The table below lists the band gap, surface energy and ionisation energy of 12 films with (110) faces, which we calculate with r2SCAN in the unnamed plane-wave code.

```
crystal,crystal structure,film,band gap (eV),surface energy (J/m²),ionisation energy (eV)
HfSiO4(110),I4_1/amd,11.7 Å,5.17,1.507,8.2
SiO2(110),rutile,11.9 Å,4.87,1.373,8.3
TlPbI3(110),Cmcm,17.5 Å,2.71,0.174,6.2
ZnBeTe2(110),I-42d,10.3 Å,2.18,0.374,5.5
Cd2SeS(110),I-42d,6.3 Å,2.01,0.440,6.0
CuI(110),zinc blende,12.6 Å,1.98,0.142,4.8
Li4HN(110),I4_1/a,5.1 Å,1.94,0.881,3.4
AgGaS2(110),I-42d,18.0 Å,1.90,0.461,6.2
AgCl(110),rock salt,21.2 Å,1.48,0.406,5.8
PbSe(110),rock salt,8.6 Å,1.40,0.305,4.8
CdSe(110),rock salt,4.0 Å,1.26,0.411,5.4
InSb(110),zinc blende,13.9 Å,0.80,0.442,4.7
```

In most cases, a larger band gap goes together with a higher ionisation energy. One departure is seen for Li4HN(110), whose band gap of 1.94 eV is larger than the 1.26 eV of CdSe(110), while its ionisation energy of 3.4 eV is lower than the 5.4 eV of CdSe(110).

We see the same break for ZnBeTe2(110) compared with AgGaS2(110). The band gap of ZnBeTe2(110) is larger, at 2.18 eV against 1.90 eV for AgGaS2(110), while its ionisation energy is lower, at 5.5 eV against 6.2 eV. At the top of the range for ionisation energy stands SiO2(110) with 8.3 eV. At the bottom stands Li4HN(110) with 3.4 eV.